Calculated density and mean nearest-neighbour distance of crystals of space group P-43m

The table below gives density and mean nearest-neighbour distance for 7 crystals of space group P-43m, calculated with CHGNet 0.3.0+D3(BJ) using the chgnet package. The mean atomic mass in the table is not a result of the calculations. It follows directly from the formula.

| crystal | density (g/cm³) | mean nearest-neighbour distance (Å) | mean atomic mass (u) |
|---|---|---|---|
| ZrI4 | 4.415 | 2.6923 | 119.8 |
| Cd4Te3S | 5.587 | 2.6594 | 108.1 |
| Cd4TeS3 | 5.085 | 2.5876 | 84.2 |
| Al4SbAs3 | 3.967 | 2.4706 | 56.8 |
| ScGa3N4 | 5.287 | 1.9821 | 38.8 |
| ScAl3N4 | 3.338 | 1.9290 | 22.7 |
| ScB3N4 | 3.532 | 1.6955 | 16.7 |

Of the crystals listed, ZrI4 has the largest mean nearest-neighbour distance (2.6923 Å) and ScB3N4 the smallest (1.6955 Å). The order by mean atomic mass and the order by mean nearest-neighbour distance are identical for every crystal in the table. Take the series ScB3N4 1.6955 Å, ScAl3N4 1.9290 Å, ScGa3N4 1.9821 Å. One element is replaced by the next one down its group each time, and each step raises the mean nearest-neighbour distance.